### Crystals that contain nickel: calculated densities of states near the Fermi level

Using Quantum ESPRESSO 7.5 at the LDA level, the densities of states near the Fermi level were computed for 13 crystals that contain nickel, and the table below reports them. The structures used here were relaxed beforehand with PBEsol, a separate method from the one used for the properties. Unlike the other columns, the mean atomic mass comes from the formula of each crystal rather than from the calculations.

```
crystal,structure,DOS within 0.2 eV of the Fermi level (states/eV per atom),mean atomic mass (u)
FeNi2Pd,R3m,1.22,69.9
CoNi3Sn4,P2/m,0.56,88.7
NiSi,P2_13,0.33,43.4
MgInNi2,Heusler,0.57,64.1
TiNiGe2,Pmn2_1,0.42,63.0
CoNi2Si6,P-3m1,0.18,38.3
VNi2,Immm,0.85,56.1
NiB,Cmcm,0.28,34.8
Ni2SiGe,P2_1/m,0.29,54.5
NiPd,P4/mmm,1.68,82.6
CoNi2Si6,I4/mmm,0.16,38.3
CoNi3Ge4,Pm,0.33,65.7
Al3Ni4Pt,Im-3m,0.51,63.8
```

In general, a higher density of states near the Fermi level goes along with a higher mean atomic mass in these crystals, with some exceptions. A counterexample appears with VNi2 and CoNi3Ge4: with 0.85 states/eV per atom against 0.33 states/eV per atom, VNi2 has the higher density of states near the Fermi level, and still its mean atomic mass is lower, at 56.1 u compared with 65.7 u. With density of states near the Fermi level values of 0.56 states/eV per atom and 0.57 states/eV per atom, CoNi3Sn4 and MgInNi2 are close in this respect, but their mean atomic mass values of 88.7 u and 64.1 u set them clearly apart.